Minimum direct gap, elastic constant C11, Young's modulus and bulk modulus across crystals of three elements

This brief covers 8 crystals of three elements. For each, it gives minimum direct gap, elastic constant C11, Young's modulus and bulk modulus. The values come from SCAN calculations run in GPAW.

```
crystal         structure  minimum direct gap (eV)  C11 (GPa)  Young's modulus (GPa)  bulk modulus (GPa)
HfNiSi       half-Heusler                     1.39     303.43                    249                 171
HfNiGe       half-Heusler                     1.45     290.66                    242                 165
ZrPtGe       half-Heusler                     2.15     249.90                    198                 165
ZnBeS2              P-4m2                     3.62     164.21                    126                  90
CaLiH3   cubic perovskite                     2.90     137.01                    123                  51
Li3AuO              Pm-3m                     1.57      97.28                     92                  58
Na3AuO              Pm-3m                     1.34      75.73                     58                  37
Rb3AuO              Pm-3m                     0.30      43.01                     27                  19
```

Sorted by elastic constant C11, the crystals stand in exactly the same order as sorted by Young's modulus. There is no exception.